The table lists the density of states near the Fermi level and volume per atom of 6 crystals that contain vanadium, calculated with r2SCAN in the unnamed plane-wave code.

| crystal | DOS within 0.2 eV of the Fermi level (states/eV per atom) | volume per atom (Å³) |
|---|---|---|
| Ta3VSi4 (Pmmm) | 0.394 | 15.00 |
| VZn3 (Cu3Au type) | 0.456 | 13.51 |
| HfNbV2N4 (P4/mmm) | 0.457 | 10.36 |
| VSiGe (F222) | 0.516 | 13.49 |
| V3Pt (Pm-3n) | 1.312 | 13.68 |
| V3Pd (Pm-3n) | 1.502 | 13.66 |

The highest density of states near the Fermi level belongs to V3Pd (1.502 states/eV per atom), the lowest to Ta3VSi4 (0.394 states/eV per atom). The density of states near the Fermi level varies without a discernible dependence on the volume per atom.